## Results for crystals of space group Imm2: volume per atom and density

Listed here are volume per atom and density for 14 crystals of space group Imm2. The values were obtained from calculations with PBEsol in VASP 6.6.1. No calculation is involved in the mean atomic mass, which is fixed by the formula.

| crystal | volume per atom (Å³) | mean atomic mass (u) | density (g/cm³) |
|---|---|---|---|
| ZrHfTi2NbN5 | 10.5 | 53 | 8.341 |
| Ta2CN | 11.0 | 97 | 14.693 |
| RbDyPdO3 | 14.5 | 67 | 7.679 |
| HfTaNb2Si8 | 15.0 | 64 | 7.099 |
| HfTiS2 | 15.6 | 73 | 7.739 |
| BaSrCrO3 | 15.8 | 54 | 5.699 |
| BaSrPdO3 | 16.1 | 63 | 6.526 |
| In5Ni6Pd | 16.3 | 86 | 8.749 |
| HfTi3 | 17.9 | 81 | 7.457 |
| In2B3As5 | 18.4 | 64 | 5.731 |
| LiNbSe3 | 20.9 | 67 | 5.338 |
| Zn2BeTe3 | 25.9 | 87 | 5.593 |
| Ga2Te3 | 30.6 | 104 | 5.665 |
| SrCaBi | 35.1 | 112 | 5.311 |

The density is highest for Ta2CN and lowest for SrCaBi, with values of 14.693 g/cm³ and 5.311 g/cm³ respectively. In general, the volume per atom is smaller where the density is higher. An exception is seen for In5Ni6Pd and HfTaNb2Si8: In5Ni6Pd has the higher density of the two (8.749 g/cm³ against 7.099 g/cm³), yet its volume per atom is larger (16.3 Å³ against 15.0 Å³). Although more room is taken up per atom in In5Ni6Pd than in HfTaNb2Si8, In5Ni6Pd is the denser crystal. Its atoms are heavier on average (86 u against 64 u), and density is the mean atomic mass divided by the volume per atom.